# Calculated band gaps of crystals of space group P-31m

For this screening we calculated the band gaps of 9 crystals of space group P-31m using HSE06@PBE as implemented in GPAW 26.7.0, and the results are collected in the table. We took structures that had already been relaxed with PBE. The column with the mean atomic mass needs no calculation, since it follows from the chemical formula.

```
crystal	mean atomic mass (u)	band gap (eV)
PbSb2O6	61	3.067
CaSb2O6	42	4.406
CaAs2O6	32	5.034
CdAs2O6	40	3.624
HgAs2O6	50	2.170
Li2ZrF6	24	9.370
SrSb2O6	47	4.459
BaSb2O6	53	4.471
Li2HfF6	34	10.017
```

Among these crystals, Li2HfF6 has the largest band gap, at 10.017 eV, while HgAs2O6 has the smallest band gap, at 2.170 eV. There is a general tendency for a larger band gap to come with a lower mean atomic mass, with some exceptions. Not every crystal fits, though. BaSb2O6 has a band gap of 4.471 eV against 3.624 eV for CdAs2O6, but its mean atomic mass, at 53 u, is higher than the 40 u of CdAs2O6. In the series CaSb2O6 4.406 eV, SrSb2O6 4.459 eV, BaSb2O6 4.471 eV, only one element changes, moving down its group, and the band gap rises at every step.